Calculation of maximum zone-centre phonon frequency without LO shift and minimum optical phonon frequency for crystals that contain sulfur

The table lists the maximum zone-centre phonon frequency without LO shift and minimum optical phonon frequency of 19 crystals that contain sulfur, as calculated with MACE-MPA-0 in MACE.

| crystal | structure | max. phonon at Γ, no LO shift (cm⁻¹) | min. optical phonon at Γ (cm⁻¹) |
|---|---|---|---|
| VCuSO2 | P4/mmm | 597.94 | -209 |
| YGeSbS4 | I-4m2 | 240.60 | -178 |
| NaInCuS3 | Imm2 | 310.14 | -164 |
| ScGeSbS4 | I-4m2 | 262.85 | -161 |
| La2Ti2SO5 | P4/mmm | 572.85 | -116 |
| Zn2Cd4Se3S3 | P-3m1 | 243.23 | -106 |
| LiAgSO4 | P6_3 | 1122.67 | -105 |
| Hg4Te2SeS | P2/m | 134.19 | -100 |
| CaPdS2O | Cmcm | 498.62 | -80 |
| Zr2HfWS8 | C2/m | 327.17 | -30 |
| Y2SbTe2S | P-3m1 | 259.25 | -27 |
| ZrHf2SiS8 | Cm | 433.19 | 24 |
| CaZnCdS3 | P3m1 | 313.18 | 28 |
| Zn7Se3S4 | R3m | 308.76 | 32 |
| PdPt3TeS3 | Pm | 353.29 | 40 |
| Tl2CuAgS4 | I-4 | 263.96 | 47 |
| Zn4GeS6 | Cc | 435.22 | 53 |
| Li2CdSiS4 | I-4 | 469.87 | 86 |
| NbVCS | R3m | 398.30 | 118 |

The minimum optical phonon frequency ranges from -209 cm⁻¹ for VCuSO2 to 118 cm⁻¹ for NbVCS. No clear relation between the maximum zone-centre phonon frequency without LO shift and the minimum optical phonon frequency is seen in this table. The maximum zone-centre phonon frequency without LO shift is nearly the same for ScGeSbS4 (262.85 cm⁻¹) and Y2SbTe2S (259.25 cm⁻¹), but the minimum optical phonon frequency differs clearly: -161 cm⁻¹ against -27 cm⁻¹. Among the crystals, 4 contain oxygen. Their mean minimum optical phonon frequency is -128 cm⁻¹, against -23 cm⁻¹ for the remainder. Where a phonon frequency in the table is negative, it is imaginary, and the structure is thereby shown not to be stable in this form.